**Table of band gaps for crystals of space group P6_3/mmc**

The table lists 6 crystals of space group P6_3/mmc together with their band gaps, calculated with rVV10 in Quantum ESPRESSO 7.5. All calculations use structures relaxed beforehand with PBE. Mean atomic masses are included for reference. They are fixed by the formula and are not calculated quantities.

```
crystal  mean atomic mass (u)  band gap (eV)
TiC                     29.94            0.0
NaLiTe2                 71.28            0.0
Na3Bi                   69.49            0.0
Na3Sb                   47.68            0.3
Na3P                    24.99            0.4
NaLiS2                  23.51            0.8
```

A higher mean atomic mass goes, as a rule, with a smaller band gap. The tendency does not hold for Na3Sb and TiC. With a mean atomic mass of 47.68 u, Na3Sb exceeds TiC (29.94 u), but the band gap of Na3Sb, 0.3 eV, is larger than that of TiC, 0.0 eV.